## Calculated elastic constant C12 and minimum direct gap of crystals of two elements

The following table covers 7 crystals of two elements. Their elastic constant C12 and minimum direct gap are not measured values but results of vdW-DF-C09 calculations that I carried out with SIESTA.

| crystal | structure | C12 (GPa) | minimum direct gap (eV) |
|---|---|---|---|
| CdSe | zinc blende | 48 | 0.589 |
| MgSe | zinc blende | 41 | 2.662 |
| ZnCl2 | R-3m | 28 | 4.487 |
| Li3As | Fm-3m | 32 | 2.317 |
| Na2O | Pn-3m | 33 | 0.677 |
| NaN3 | R-3m | 15 | 4.185 |
| SiO2 | I4_1/amd | 105 | 6.441 |

SiO2 has the highest elastic constant C12 in the table, at 105 GPa, while NaN3 has the lowest, at 15 GPa. I find no clear connection between the minimum direct gap and the elastic constant C12 of these crystals.